Using the unnamed code with PBEsol, we computed the density of states near the Fermi level and maximum shift of a host atom of 9 point defects in crystals that contain rhodium, and the table reports the results.

| crystal | crystal structure | defect | DOS within 0.4 eV of the Fermi level (states/eV per atom) | max. shift of a host atom (Å) |
|---|---|---|---|---|
| Al3Rh2Ru | P4/mmm | B interstitial, cell of 25 atoms | 0.253 | 0.480 |
| Al10Co3PtRh | Pm | Al vacancy (site 6 of 10), cell of 29 atoms | 0.419 | 0.354 |
| Al10Ni3Rh2 | P4/mmm | Ni-on-Al antisite (next to 6 Al and 4 Ni), cell of 30 atoms | 0.449 | 0.192 |
| RhIrO4 | Cmmm | O interstitial, cell of 25 atoms | 0.461 | 0.672 |
| ThGaRh | P-62m | Ga-on-Rh antisite (next to 3 Ga and 6 Th), cell of 27 atoms | 0.629 | 0.114 |
| Fe4Co3Rh | P4/mmm | Rh vacancy, cell of 31 atoms | 0.734 | 0.156 |
| HfRh3 | Cu3Au type | Hf-on-Rh antisite, cell of 32 atoms | 0.832 | 0.175 |
| PtRh | R-3m | Pt vacancy, cell of 31 atoms | 1.514 | 0.086 |
| Pt5Rh3 | I4/mmm | Pt vacancy (next to 8 Pt and 4 Rh), −0.5% biaxial strain in the (001) plane, cell of 31 atoms | 1.519 | 0.074 |

The values of the maximum shift of a host atom span a range between the Pt vacancy in Pt5Rh3, at 0.074 Å, and the O interstitial in RhIrO4, at 0.672 Å. In general, the density of states near the Fermi level is lower where the maximum shift of a host atom is larger, with some exceptions.

The O interstitial in RhIrO4 runs against this trend. Its maximum shift of a host atom is larger than that of the Al vacancy in Al10Co3PtRh (0.672 Å against 0.354 Å), yet its density of states near the Fermi level is higher (0.461 states/eV per atom against 0.419 states/eV per atom). The Hf-on-Rh antisite in HfRh3 and the Ga-on-Rh antisite in ThGaRh also depart from the trend. Although the Hf-on-Rh antisite in HfRh3 has the larger maximum shift of a host atom of the two, 0.175 Å compared with 0.114 Å, its density of states near the Fermi level is higher, 0.832 states/eV per atom against 0.629 states/eV per atom.